## Computed density and mean nearest-neighbour distance for elemental crystals

The table lists 7 elemental crystals with their density and mean nearest-neighbour distance. All values were calculated with MEAM in LAMMPS 22 Jul 2025.

| crystal | density (g/cm³) | mean nearest-neighbour distance (Å) |
|---|---|---|
| Ir (P4_2/mnm) | 21.9 | 2.697 |
| Rh (P6_3/mmc) | 12.5 | 2.684 |
| Pb (fcc) | 11.3 | 3.500 |
| Ag (R-3m) | 10.6 | 2.878 |
| Mo (fcc) | 10.1 | 2.812 |
| Y (R-3m) | 4.4 | 3.577 |
| Si (P6_3/mmc) | 2.3 | 2.349 |

Across these crystals, the density says little about the mean nearest-neighbour distance. At the top of the range in mean nearest-neighbour distance is Y, with 3.577 Å. At the bottom is Si, with 2.349 Å.